What follows is a table of defect formation energy, maximum shift of a host atom and outward shift of the neighbours for 9 point defects in crystals that contain platinum, computed with PBEsol in the unnamed code.

\begin{tabular}{lrrrrr}
\hline
crystal & crystal structure & defect & defect formation energy (eV) & max. shift of a host atom (Å) & mean outward shift of neighbours (Å) \\
\hline
TiPtSi2 & Pm & Pt vacancy (next to 2 Pt, 6 Si and 2 Ti), cell of 31 atoms & 3.2 & 0.245 & -0.071 \\
Pd5PtSi3 & Amm2 & Pd vacancy (site 1 of 3), cell of 35 atoms & 1.6 & 0.199 & -0.065 \\
Fe7Pt & Im-3m & Fe vacancy (next to 8 Fe), cell of 31 atoms & 2.2 & 0.065 & -0.065 \\
Pt5Rh3 & I4/mmm & Pt vacancy (next to 8 Pt and 4 Rh), cell of 31 atoms & 1.2 & 0.075 & -0.059 \\
Pd4Pt & R-3m & Pd vacancy (next to 12 Pd), cell of 34 atoms & 1.4 & 0.056 & -0.044 \\
LiZn3CdPt3 & P-4m2 & Zn vacancy (next to 2 Cd, 2 Li, 6 Pt and 2 Zn), cell of 31 atoms & 1.8 & 0.239 & -0.036 \\
Al4NiPt3 & R3 & Ni vacancy, −0.5\% biaxial strain in the (0001) plane, cell of 31 atoms & 1.2 & 0.052 & -0.009 \\
Cu4Pt & Immm & Pt-on-Cu antisite (next to 8 Cu and 4 Pt), cell of 35 atoms & 0.3 & 0.077 & 0.039 \\
Al2NiPt & I4/mmm & Pt-on-Ni antisite, cell of 32 atoms & -0.5 & 0.122 & 0.039 \\
\hline
\end{tabular}

For the Pt-on-Ni antisite in Al2NiPt the defect formation energy is -0.5 eV, the lowest in the set, whereas the Pt vacancy in TiPtSi2 reaches 3.2 eV, the highest. Crystals with a higher defect formation energy mostly have a smaller outward shift of the neighbours, though not in every case. Against the tendency, the Zn vacancy in LiZn3CdPt3 and the Pt vacancy in Pt5Rh3 stand the other way round in outward shift of the neighbours: the Zn vacancy in LiZn3CdPt3 has the higher defect formation energy (1.8 eV vs. 1.2 eV), but an outward shift of the neighbours of -0.036 Å, which is larger than -0.059 Å. Each defect is neutral, and the energies assume atoms are exchanged with the pure elements.